Calculations with rev-vdW-DF2 in VASP 6.6.1 provided the density of states near the Fermi level and mean nearest-neighbour distance of the 17 crystals that contain sulfur collected in the following table.

```
crystal,structure,DOS within 0.2 eV of the Fermi level (states/eV per atom),mean nearest-neighbour distance (Å)
BS,wurtzite,0.337,1.905
CuS,wurtzite,0.788,2.238
Cr2SeS,P4mm,0.744,2.331
VS2,R-3m,0.730,2.342
NbFeS4,P-6m2,0.704,2.375
VMoS4,P-6m2,0.335,2.380
Al3SbSeS2,Cm,0.410,2.380
MnWSe2S2,P3m1,0.360,2.392
CrSeS,P3m1,0.580,2.395
PtWS4,P-3m1,0.194,2.413
MoS2,P6_3mc,0.394,2.426
TiS2,R3m,0.667,2.437
CdCu2PbS4,P4mm,0.449,2.455
Pt3Se4S2,C2/m,0.163,2.463
TiMoSe2S2,P3m1,0.330,2.487
MnGeSeS,Pm,0.240,2.570
Ga2Pb2S5,P-3m1,0.072,2.648
```

In general, the density of states near the Fermi level tends to be lower where the mean nearest-neighbour distance is larger. One deviation concerns TiS2 and BS. The mean nearest-neighbour distance is larger for TiS2, at 2.437 Å against 1.905 Å, but the density of states near the Fermi level of TiS2, 0.667 states/eV per atom, is higher than that of BS, 0.337 states/eV per atom. Although the mean nearest-neighbour distance of NbFeS4 (2.375 Å) is close to that of Al3SbSeS2 (2.380 Å), the two crystals differ markedly in density of states near the Fermi level: 0.704 states/eV per atom against 0.410 states/eV per atom.